The table lists the mean nearest-neighbour distance and maximum zone-centre phonon frequency without LO shift of 16 crystals that contain tellurium, calculated with PBE in GPAW 26.7.0. We take the mean atomic mass from the chemical formula. No calculation is needed for it.

| crystal | mean nearest-neighbour distance (Å) | max. phonon at Γ, no LO shift (cm⁻¹) | mean atomic mass (u) |
|---|---|---|---|
| ZnTe (rock salt) | 2.879 | 65.1 | 96.49 |
| Cu2Te (antifluorite) | 2.674 | 104.0 | 84.90 |
| SnPbTe2 (R-3m) | 3.221 | 104.3 | 145.28 |
| CdPbTeSe (P3m1) | 2.802 | 158.0 | 131.55 |
| Cd2TeSe (P3m1) | 2.725 | 161.4 | 107.85 |
| ZnCdTe2 (P3m1) | 2.723 | 162.6 | 108.25 |
| ZnCdTe2 (Pmc2_1) | 2.717 | 169.8 | 108.25 |
| Zn2TeSe (P-4m2) | 2.550 | 182.8 | 84.33 |
| MnCdTe2 (Pmn2_1) | 2.762 | 183.1 | 105.64 |
| Na2Bi2TeS3 (Cm) | 2.868 | 225.2 | 85.97 |
| Cd4Te2SeS (Pm) | 2.668 | 243.4 | 101.98 |
| Cd4TeSeS2 (P3m1) | 2.614 | 271.5 | 90.04 |
| CsKTeCl6 (F-43m) | 2.822 | 275.0 | 56.92 |
| Zn2TeS (P3m1) | 2.440 | 282.4 | 72.60 |
| LiInTe2 (I-42d) | 2.792 | 309.9 | 94.24 |
| KLiTe (P4/nmm) | 3.099 | 324.8 | 57.88 |

The smallest mean nearest-neighbour distance belongs to Zn2TeS (2.440 Å), the largest mean nearest-neighbour distance to SnPbTe2 (3.221 Å). The mean atomic mass does not follow the mean nearest-neighbour distance in any clear way here. CdPbTeSe and CsKTeCl6 have nearly the same mean nearest-neighbour distance (2.802 Å and 2.822 Å) but clearly different mean atomic masses (131.55 u and 56.92 u).